For 11 crystals that contain tin I calculated the bulk modulus, minimum direct gap, Young's modulus and Poisson's ratio with r2SCAN, using the unnamed code, and collected the results below.

```
crystal             structure  bulk modulus (GPa)  minimum direct gap (eV)  Young's modulus (GPa)  Poisson's ratio
Zn2SiSnP4                 I-4               82.43                      1.8                 125.00            0.247
Mg2SnO4                  Imma              146.51                      3.5                 191.99            0.282
GeSn5N8                   I-4              103.96                      0.7                 132.96            0.287
RbSnI3       cubic perovskite               17.27                      0.5                  21.11            0.296
Mg2SnO4                spinel              157.97                      2.7                 189.94            0.300
SnO2                     Pbcn              200.05                      2.1                 238.13            0.302
Ca2TiSnO6                Pmm2              132.69                      3.7                 144.41            0.319
Zr2GeSnO8               I-42m              216.52                      3.4                 201.64            0.345
MgAg2SnTe3S                Cc               41.24                      0.4                  35.71            0.356
Cd2SnO4                spinel              147.21                      0.8                 111.80            0.373
SnSO                    P2_13              114.70                      0.7                  60.58            0.412
```

As a rule, though with exceptions, the minimum direct gap is larger where the Young's modulus is higher. Compare SnO2 and Ca2TiSnO6: SnO2 has a Young's modulus of 238.13 GPa and Ca2TiSnO6 one of 144.41 GPa, so SnO2 has the higher Young's modulus. Its minimum direct gap is smaller, though: 2.1 eV for SnO2, 3.7 eV for Ca2TiSnO6. Of all the crystals here, MgAg2SnTe3S has the smallest minimum direct gap, 0.4 eV, and Ca2TiSnO6 the largest, 3.7 eV.